This section reports the energy above the bulk, band gap and layer spacing of 9 sheets that contain fluorine. The values were calculated with VASP 6.6.1, using PBE+D3(BJ).

```
crystal       form  energy above the bulk (J/m²)  band gap (eV)  layer spacing (Å)
AgSO3F    2 layers                          0.33           2.18             5.7073
BaSnF4    2 layers                          0.28           3.43            10.8625
H6CNF     3 layers                          0.58           0.71             4.4953
TiSnF8    2 layers                          0.29           3.71             4.1271
CuAuO4F2  2 layers                          0.27           1.01             4.2326
MoAsF     2 layers                          0.45           0.68             6.0806
BiAsN2F2  2 layers                          0.33           2.28             6.1524
AgSiF6    2 layers                          0.39           0.00             4.0296
Ti2BrN2F  2 layers                          0.34           0.19             7.1417
```

The smallest band gap was calculated for AgSiF6, 0.00 eV, whereas TiSnF8 reaches the largest band gap in the set, 3.71 eV. The energies above the bulk roughly run against the band gaps, with the lower energies above the bulk found mostly among the crystals of larger band gap. This does not hold for H6CNF compared with AgSiF6. With a larger band gap, 0.71 eV versus 0.00 eV, H6CNF nonetheless has a higher energy above the bulk, 0.58 J/m² versus 0.39 J/m². Similarly, the results for TiSnF8 and CuAuO4F2 do not fit the tendency. With 3.71 eV and 1.01 eV, respectively, the band gap is larger for TiSnF8, but the energy above the bulk of TiSnF8, 0.29 J/m², is higher than that of CuAuO4F2, 0.27 J/m².